Density of states near the Fermi level and defect formation energy across point defects in crystals that contain carbon

For 9 point defects in crystals that contain carbon I calculated the density of states near the Fermi level and defect formation energy with PBEsol, using SIESTA 5.4.2. The results are in the table below.

```
crystal  crystal structure                                                                      defect  DOS within 0.4 eV of the Fermi level (states/eV per atom)  defect formation energy (eV)
Si7C                 P-4m2                                          Si-on-C antisite, cell of 32 atoms                                                        0.1                          −1.8
Si2GeC                P3m1  Si-on-C antisite, +2% biaxial strain in the (0001) plane, cell of 36 atoms                                                        0.1                          −1.4
LiC6                P6/mmm        Li vacancy, −3% biaxial strain in the (0001) plane, cell of 41 atoms                                                        0.2                           1.0
Nb2WCN2               P3m1                                            O interstitial, cell of 25 atoms                                                        0.2                           3.7
TaC                 I4/mmm   N interstitial, −1.6% biaxial strain in the (001) plane, cell of 33 atoms                                                        0.3                           4.2
ZrTaC2                Pmm2                           Ta-on-Zr antisite (site 1 of 3), cell of 24 atoms                                                        0.3                           0.5
Nb2SnC            P6_3/mmc                                          C-on-Sn antisite, cell of 32 atoms                                                        0.5                           2.8
Hf8C5                 R-3m                                  Hf vacancy (4-fold site), cell of 25 atoms                                                        0.5                           5.2
CrMoC2               P-3m1                                                Cr vacancy, cell of 35 atoms                                                        0.5                           5.9
```

Of all entries, the Cr vacancy in CrMoC2 has the highest defect formation energy, at 5.9 eV, and the Si-on-C antisite in Si7C has the lowest, at −1.8 eV. On the whole, density of states near the Fermi level rises with defect formation energy in this table, with some exceptions.

One case against the trend: for the O interstitial in Nb2WCN2 the defect formation energy is 3.7 eV and the density of states near the Fermi level is 0.2 states/eV per atom, for the Ta-on-Zr antisite in ZrTaC2 the defect formation energy is 0.5 eV and the density of states near the Fermi level is 0.3 states/eV per atom. The higher defect formation energy here comes with the lower density of states near the Fermi level. A further case is the N interstitial in TaC compared with the C-on-Sn antisite in Nb2SnC. Its defect formation energy is higher (4.2 eV versus 2.8 eV), and still the density of states near the Fermi level comes out lower for the N interstitial in TaC, at 0.3 states/eV per atom against 0.5 states/eV per atom for the C-on-Sn antisite in Nb2SnC. I treat the defects as neutral, with energies given for atoms exchanged with the pure elements.